For 8 point defects in crystals that contain silicon, the outward shift of the neighbours and maximum shift of a host atom were calculated with Tersoff using LAMMPS, and the results are collected in the table below.

| crystal | crystal structure | defect | mean outward shift of neighbours (Å) | max. shift of a host atom (Å) |
|---|---|---|---|---|
| Si9Ge | Cm | Ge-on-Si antisite (site 1 of 9), cell of 30 atoms | 0.035 | 0.0 |
| Si7Ge | R3 | Ge-on-Si antisite (site 2 of 3), cell of 32 atoms | 0.044 | 0.0 |
| SiGe6 | C2/m | Ge vacancy (site 2 of 6), cell of 41 atoms | 0.105 | 0.1 |
| Si2Ge | P3m1 | Si vacancy (site 8 of 8), cell of 47 atoms | 0.110 | 0.1 |
| SiGe15 | Pm | Ge vacancy (site 2 of 15), cell of 31 atoms | 0.098 | 0.1 |
| Si7Ge5 | R3 | Ge vacancy (site 2 of 5), cell of 23 atoms | 0.187 | 0.2 |
| Si3Ge | Cm | Si vacancy (site 4 of 9), cell of 23 atoms | 0.121 | 0.2 |
| Si7Ge3 | C2 | Si vacancy (site 3 of 4), cell of 29 atoms | 0.191 | 0.2 |

The largest outward shift of the neighbours in the table belongs to the Si vacancy in Si7Ge3, at 0.191 Å, and the smallest to the Ge-on-Si antisite in Si9Ge, at 0.035 Å. On the whole, the outward shift of the neighbours tends to rise with the maximum shift of a host atom.